Listed below are 14 tin-doped crystals that contain carbon with their distance to the site's neighbours, change in volume per atom, substitution energy and density of states near the Fermi level. These are calculated values, obtained with r2SCAN in the unnamed plane-wave code.

| crystal | crystal structure | defect | mean distance to neighbours (Å) | change in volume (%) | substitution energy (eV) | DOS within 0.4 eV of the Fermi level (states/eV per atom) |
|---|---|---|---|---|---|---|
| Nb2GaC | P6_3/mmc | Sn-doped, cell of 32 atoms | 3.02 | 1.2 | 0.5 | 0.4 |
| Ga2Mo2C | P6_3/mmc | Sn-doped, cell of 40 atoms | 2.93 | 1.2 | 0.3 | 0.4 |
| Ti2GaC | P6_3/mmc | Sn-doped, cell of 32 atoms | 2.98 | 1.1 | −0.1 | 0.3 |
| Ta2NbC3 | P-3m1 | Sn-doped, cell of 24 atoms | 2.27 | 1.4 | 5.8 | 0.3 |
| Ta3NbC4 | Cmmm | Sn-doped, cell of 32 atoms | 2.25 | 1.1 | 5.8 | 0.3 |
| TiTaNbC3 | P3m1 | Sn-doped, cell of 24 atoms | 2.26 | 1.5 | 5.9 | 0.3 |
| Nb2WSi3C6 | P3m1 | Sn-doped, cell of 48 atoms | 2.35 | 4.3 | 6.4 | 0.3 |
| Hf3Ti3C2N4 | Cm | Sn-doped, cell of 36 atoms | 2.23 | 1.6 | 6.2 | 0.3 |
| Zr2InC | P6_3/mmc | Sn-doped, cell of 32 atoms | 3.26 | −0.3 | −0.4 | 0.3 |
| Ti2CN | P4/mmm | Sn-doped, cell of 32 atoms | 2.19 | 2.0 | 6.4 | 0.3 |
| HfTaNbC3 | I4mm | Sn-doped, cell of 30 atoms | 2.30 | 1.2 | 5.4 | 0.3 |
| Si4GeC2 | R3m | Sn-doped, cell of 42 atoms | 2.45 | 1.3 | 1.9 | 0.2 |
| Hf5NbC6 | P-3m1 | Sn-doped, cell of 48 atoms | 2.33 | 0.8 | 5.5 | 0.2 |
| Si4GeC3 | Amm2 | Sn-doped, cell of 32 atoms | 2.44 | 1.0 | 2.3 | 0.1 |

Crystals with a higher substitution energy tend, on the whole, to have a larger change in volume per atom as well. For Sn-doped Hf5NbC6 and Sn-doped Ga2Mo2C the tendency is reversed. The substitution energy is 5.5 eV for Sn-doped Hf5NbC6 and 0.3 eV for Sn-doped Ga2Mo2C, while the change in volume per atom is 0.8 % and 1.2 %, so that the change in volume per atom of Sn-doped Hf5NbC6 is smaller despite its higher substitution energy.

The mean change in volume per atom is 2.2 % for the 3 crystals that contain silicon, against 1.2 % for the rest. The change in volume per atom ranges from −0.3 % for Sn-doped Zr2InC to 4.3 % for Sn-doped Nb2WSi3C6.